Calculated elastic constant C11, Young's modulus and lattice parameter a of crystals with the rock-salt structure

The following table gathers 12 crystals with the rock-salt structure. For each of them, the elastic constant C11, Young's modulus and lattice parameter a were obtained by calculation with SevenNet-l3i5 in SevenNet.

| crystal | C11 (GPa) | Young's modulus (GPa) | a (Å) |
|---|---|---|---|
| HfC | 501.87 | 419.6 | 4.65 |
| TiN | 509.54 | 362.3 | 4.25 |
| ZrN | 467.09 | 310.7 | 4.61 |
| InN | 252.42 | 213.8 | 4.71 |
| ThN | 284.57 | 171.6 | 5.18 |
| NbP | 351.31 | 105.3 | 5.08 |
| YAs | 161.46 | 101.8 | 5.84 |
| CuO | 190.91 | 101.1 | 4.24 |
| ZnS | 112.27 | 84.9 | 5.12 |
| CdSe | 102.64 | 71.4 | 5.75 |
| InC | 126.59 | 46.4 | 4.84 |
| InSe | 82.47 | 45.8 | 5.94 |

Crystals with a higher Young's modulus tend to have a higher elastic constant C11 as well, though the rule is not without exceptions. Compare InN with NbP. The Young's modulus is 213.8 GPa for InN and 105.3 GPa for NbP, so that of InN is higher. Even so, the elastic constant C11 of InN, 252.42 GPa, is lower than that of NbP, 351.31 GPa.

The elastic constant C11 spans a range from 82.47 GPa for InSe up to 509.54 GPa for TiN. It is useful to split the table. The 4 crystals that contain nitrogen average 378.40 GPa in elastic constant C11, while the others average 203.69 GPa.